# Elastic constant C12, Young's modulus and elastic constant C11 of crystals that contain carbon

The table below lists elastic constant C12, Young's modulus and elastic constant C11 for 8 crystals that contain carbon, calculated with PET-MAD-S 1.6 in UPET.

\begin{tabular}{lrrr}
\hline
crystal & C12 (GPa) & Young's modulus (GPa) & C11 (GPa) \\
\hline
BaZn2TeC (P3m1) & 41.4 & 71.22 & 79.2 \\
ZrSi4C5 (I-4) & 127.8 & 259.86 & 308.8 \\
Zr3Nb3C2N4 (P4mm) & 195.6 & 309.44 & 375.5 \\
ZrHfAl4C5 (R3m) & 107.1 & 332.35 & 375.8 \\
TaNbRuC (P-6m2) & 122.2 & 214.74 & 387.6 \\
Ta3NbC4 (P4/mmm) & 246.9 & 343.08 & 417.0 \\
ZrNbC2 (P4/mmm) & 181.4 & 414.16 & 466.1 \\
Ti4MoC5 (R-3m) & 135.3 & 411.48 & 467.7 \\
\hline
\end{tabular}

Among these crystals the Young's modulus is highest for ZrNbC2 (414.16 GPa) and lowest for BaZn2TeC (71.22 GPa). A higher Young's modulus mostly goes together with a higher elastic constant C11 in this table. Against the tendency, Zr3Nb3C2N4 shows a higher Young's modulus than TaNbRuC (309.44 GPa against 214.74 GPa) together with a lower elastic constant C11 (375.5 GPa against 387.6 GPa).